**Computed change in volume per atom, distance to the site's neighbours and maximum atomic spin moment for a set of point defects in crystals that contain zinc**

Listed below are 10 point defects in crystals that contain zinc together with their change in volume per atom, distance to the site's neighbours and maximum atomic spin moment. Each value comes from a calculation with r2SCAN+rVV10 in the unnamed plane-wave code.

```
crystal     crystal structure                      defect  change in volume (%)  mean distance to neighbours (Å)  max. spin moment of an atom (μB)
ZnAl2O4                spinel  Ni-doped, cell of 56 atoms                  0.22                            1.959                               1.0
Zn2GaNO2               Cmc2_1  Pb-doped, cell of 36 atoms                  3.17                            2.212                               0.2
Cu2ZnSnS4                 I-4  Co-doped, cell of 40 atoms                 -1.95                            2.242                               2.0
ZnS                    P6_3mc  Co-doped, cell of 32 atoms                 -0.32                            2.295                               2.4
Zn2AlCuS4               I-42m  Ge-doped, cell of 40 atoms                  1.02                            2.411                               0.2
ZnSe              zinc blende  Fe-doped, cell of 54 atoms                  0.02                            2.439                               3.4
ZnCu2SiTe4              I-42m  Fe-doped, cell of 32 atoms                 -0.07                            2.565                               3.5
ZnTe                 wurtzite                      25% Fe                  0.16                            2.631                               3.5
Zn2AlCuTe4              I-42m  Pb-doped, cell of 40 atoms                  2.05                            2.966                               0.1
ZnAg2I4                Pmn2_1  Bi-doped, cell of 28 atoms                  1.61                            3.148                               0.4
```

In most cases, a larger change in volume per atom goes together with a smaller maximum atomic spin moment. Compare ZnTe with 25% Fe and Co-doped Cu2ZnSnS4: the change in volume per atom is larger for ZnTe with 25% Fe (0.16 % as opposed to -1.95 %), yet the maximum atomic spin moment of ZnTe with 25% Fe is larger, at 3.5 μB against 2.0 μB. Of the crystals in the table, Pb-doped Zn2GaNO2 has the largest change in volume per atom, at 3.17 %, and Co-doped Cu2ZnSnS4 has the smallest, at -1.95 %. Averaged over the 3 crystals that contain sulfur, the change in volume per atom is -0.42 %, compared with 1.02 % for the rest.